For 12 crystals of space group F-43m we compute the formation energy, density and volume per atom with PBEsol, using GPAW, and collect the results in the table below. The calculations do not produce the mean atomic mass. We obtain it from the formula.

<table>
<tr><th>crystal</th><th>formation energy (eV/atom)</th><th>mean atomic mass (u)</th><th>density (g/cm³)</th><th>volume per atom (Å³)</th></tr>
<tr><td>Ge7Sn8C</td><td>0.203</td><td>91.9</td><td>5.714</td><td>26.70</td></tr>
<tr><td>MgIn4CuS8</td><td>-0.656</td><td>57.4</td><td>4.479</td><td>21.28</td></tr>
<tr><td>MgZnAgSb</td><td>0.039</td><td>79.8</td><td>6.699</td><td>19.79</td></tr>
<tr><td>LuInCuAu</td><td>-0.512</td><td>137.6</td><td>12.420</td><td>18.39</td></tr>
<tr><td>NiAu2Sn</td><td>0.003</td><td>142.8</td><td>14.280</td><td>16.61</td></tr>
<tr><td>NiAg2Sn</td><td>0.025</td><td>98.3</td><td>10.119</td><td>16.13</td></tr>
<tr><td>TaReW2</td><td>-0.135</td><td>183.7</td><td>19.306</td><td>15.80</td></tr>
<tr><td>YHfFe4</td><td>-0.205</td><td>81.8</td><td>9.393</td><td>14.46</td></tr>
<tr><td>NiCu2Sn</td><td>-0.079</td><td>76.1</td><td>9.507</td><td>13.30</td></tr>
<tr><td>ZrHfCo4</td><td>-0.390</td><td>84.2</td><td>10.693</td><td>13.08</td></tr>
<tr><td>ScTiCo4</td><td>-0.348</td><td>54.8</td><td>7.397</td><td>12.29</td></tr>
<tr><td>MgSc4ZnO8</td><td>-3.170</td><td>28.4</td><td>3.994</td><td>11.80</td></tr>
</table>

Among these crystals, TaReW2 has the highest density, 19.306 g/cm³, and MgSc4ZnO8 the lowest, 3.994 g/cm³. The table shows a general tendency for the density to rise as the mean atomic mass rises. Compare Ge7Sn8C with NiCu2Sn. The mean atomic mass of Ge7Sn8C is higher (91.9 u against 76.1 u), while its density is lower (5.714 g/cm³ against 9.507 g/cm³). Density equals mean atomic mass over volume per atom. The atoms of Ge7Sn8C are heavier than those of NiCu2Sn, but the volume per atom, 26.70 Å³ against 13.30 Å³, is larger still in proportion, and so Ge7Sn8C is the less dense crystal. A mean density of 5.057 g/cm³ characterizes the 3 crystals that contain magnesium, compared with 10.981 g/cm³ for the others. We see a steady rise in the density when a single element moves down its group: NiCu2Sn 9.507 g/cm³, NiAg2Sn 10.119 g/cm³, NiAu2Sn 14.280 g/cm³.